Band gap and mean nearest-neighbour distance of films that contain aluminium

The band gap and mean nearest-neighbour distance listed here for 20 films that contain aluminium are calculated values. We obtained them with r2SCAN in VASP 6.6.1.

| crystal | crystal structure | film | band gap (eV) | mean nearest-neighbour distance (Å) |
|---|---|---|---|---|
| Sc2Al(10-10) | P6_3/mmc | 8.4 Å | 0.0 | 2.8659 |
| AlIn2SbP2(11-20) | P-3m1 | 5.7 Å | 0.0 | 2.6041 |
| Al3CuAg(11-20) | P3m1 | 6.3 Å | 0.0 | 2.5327 |
| Al3CuRu(110) | I4mm | 6.6 Å | 0.0 | 2.5413 |
| TiNbAl2Ru(110) | I4mm | 8.7 Å | 0.0 | 2.5916 |
| Al3NiPt(11-20) | P3m1 | 4.1 Å | 0.0 | 2.4638 |
| TiNbAl6(010) | C2/m | 3.8 Å | 0.0 | 2.6458 |
| SrAl2GaAs(11-20) | P3m1 | 8.5 Å | 0.3 | 2.6475 |
| Al2InSb3(11-20) | P3m1 | 6.7 Å | 0.4 | 2.6926 |
| Al2SbAs(11-20) | R3m | 6.3 Å | 0.4 | 2.4973 |
| AlGaInAs3(11-20) | P3m1 | 6.2 Å | 0.7 | 2.4699 |
| Al2GaSb2As(010) | Imm2 | 12.7 Å | 0.7 | 2.5309 |
| AlGa4Sb5(100) | Imm2 | 8.8 Å | 0.9 | 2.6459 |
| AlGaIn4N6(010) | Cm | 10.2 Å | 1.0 | 1.9811 |
| Sc2AlN3(001) | C2/m | 11.8 Å | 1.2 | 2.0733 |
| AlBSb2(11-20) | R3m | 4.0 Å | 1.3 | 2.3116 |
| Al3AsPN(010) | Imm2 | 3.7 Å | 1.6 | 2.0754 |
| Al2InP3(100) | Imm2 | 7.9 Å | 1.8 | 2.3649 |
| AlInO3(10-10) | P6_3/mmc | 5.7 Å | 2.1 | 1.8891 |
| AlBN2(11-20) | R3m | 5.7 Å | 3.2 | 1.5470 |

Across the table, a larger mean nearest-neighbour distance tends to go with a smaller band gap. AlGa4Sb5(100) and Al3NiPt(11-20) are an example where the tendency fails: the mean nearest-neighbour distance of AlGa4Sb5(100) is larger (2.6459 Å against 2.4638 Å), and still its band gap, 0.9 eV, is larger than the 0.0 eV found for Al3NiPt(11-20). The largest mean nearest-neighbour distance here is that of Sc2Al(10-10), 2.8659 Å, and the smallest is that of AlBN2(11-20), 1.5470 Å.